### Calculated minimum direct gaps for crystals that contain rubidium

We calculated the minimum direct gaps of 13 crystals that contain rubidium with HSE06@PBE. The runs were done in GPAW 26.7.0. The table below collects the results. Before computing these properties, we relaxed each structure with PBEsol. The mean atomic mass follows from the composition. It is not an output of the calculations.

```
crystal,structure,mean atomic mass (u),minimum direct gap (eV)
RbMgF3,cubic perovskite,33.35,9.7
Rb2BaMgP2O8,P-3m1,37.32,7.4
RbAlH4,I-4m2,19.41,5.4
RbCSN,Pbcm,35.89,5.3
Rb2PtF6,P-3m1,53.33,4.8
RbO,P-62m,50.73,3.9
CsRbH2,P4/mmm,55.10,3.9
RbLuO2,R-3m,73.11,2.7
CsRbGa2BrCl5,Imm2,61.50,2.7
Rb2S3N2O3,Pm,34.31,2.3
RbTlO,P4/nmm,101.95,1.8
RbTe,Pbam,106.53,1.7
Rb3Sb,Fm-3m,94.54,1.4
```

A larger minimum direct gap usually goes with a lower mean atomic mass in this set. The trend does not hold for Rb2PtF6 and Rb2S3N2O3. Rb2PtF6 has a minimum direct gap of 4.8 eV, which is larger than the 2.3 eV of Rb2S3N2O3. Its mean atomic mass of 53.33 u is still higher than the 34.31 u of Rb2S3N2O3. The minimum direct gap reaches its maximum of 9.7 eV for RbMgF3. Its minimum, 1.4 eV, belongs to Rb3Sb.